The density, band gap and volume per atom shown in the table for 10 crystals that contain silicon are not measured but computed, using HSE06 as implemented in VASP 6.6.1.

\begin{tabular}{lrrrr}
\hline
crystal & structure & density (g/cm³) & band gap (eV) & volume per atom (Å³) \\
\hline
SiC & wurtzite & 3.243 & 3.183 & 10.27 \\
Al2InSi3C3N3 & P31m & 4.167 & 4.096 & 10.99 \\
Si2N2O & Cmc2\_1 & 2.801 & 6.618 & 11.88 \\
GeSiC2 & P-4m2 & 4.698 & 2.315 & 11.02 \\
CdCu2SiTe4 & Ama2 & 5.679 & 1.240 & 28.44 \\
Mg4SiGe & P4/mmm & 2.568 & 0.434 & 21.33 \\
BeAg2SiS4 & C2 & 4.034 & 2.368 & 19.61 \\
Si3Sn3N8 & Pm & 4.963 & 3.027 & 13.20 \\
Cd2SiGeP4 & I-4 & 4.275 & 2.132 & 21.82 \\
ZnSiBiSb & I2\_12\_12\_1 & 6.098 & 0.407 & 28.88 \\
\hline
\end{tabular}

The band gap ranges from 0.407 eV for ZnSiBiSb up to 6.618 eV for Si2N2O, so these two crystals mark the smallest and the largest band gap in the table. If we order the crystals by volume per atom, we see that those with a larger volume per atom mostly have a smaller band gap, though not in every case. Compare Si2N2O with SiC: Si2N2O has the larger volume per atom, 11.88 Å³ against 10.27 Å³, while its band gap of 6.618 eV is larger than the 3.183 eV of SiC. Si3Sn3N8 and GeSiC2 also do not follow the pattern, since Si3Sn3N8 has the larger volume per atom of the two, 13.20 Å³ to 11.02 Å³, while its band gap of 3.027 eV is larger than the 2.315 eV of GeSiC2. Grouping the table in two, the 3 crystals that contain nitrogen reach a mean band gap of 4.580 eV, and the other crystals one of 1.726 eV.